**Computed band gaps of crystals of four elements**

I ran PBE+D3(BJ) calculations in GPAW 26.7.0 for 15 crystals of four elements, and the table gives the band gaps that came out of them. For the structures themselves I relied on a prior relaxation with LDA. Unlike the other columns, the mean atomic mass follows from the formula alone.

```
crystal,structure,mean atomic mass (u),band gap (eV)
Hg4TeSe2S,Amm2,140,0.000
Ga3In2AuSb6,P3m1,114,0.000
AlGa3In2Sb6,P3m1,100,0.000
In6SbAs3N2,P3m1,89,0.000
ZnCdHgS3,Imm2,79,0.793
Al3Ga5Sb3As5,P3m1,73,0.000
GaInAsN,P3m1,68,0.000
Ga6SbAs3N2,P3m1,66,0.000
AlInAsP,R3m,62,1.388
AlCu2BSe4,I-4,60,1.586
Rb2LiBiCl6,P4/mmm,60,1.421
KLaSn2O6,P4/mmm,51,1.891
NaLaSn2O6,Pmm2,50,1.992
Na4SeSO8,F222,24,4.088
MgZnAl4O8,F-43m,23,4.785
```

Averaged over the 4 crystals that contain oxygen, the band gap is 3.189 eV, compared with 0.472 eV for the remaining crystals. On the whole, the mean atomic mass is lower where the band gap is larger, though not in every case. ZnCdHgS3 and Ga6SbAs3N2 go against this: with 0.793 eV against 0.000 eV, ZnCdHgS3 has the larger band gap, while its mean atomic mass (79 u) is higher than that of Ga6SbAs3N2 (66 u).

With PBE+D3(BJ), the calculated band gaps usually come out smaller than the measured values.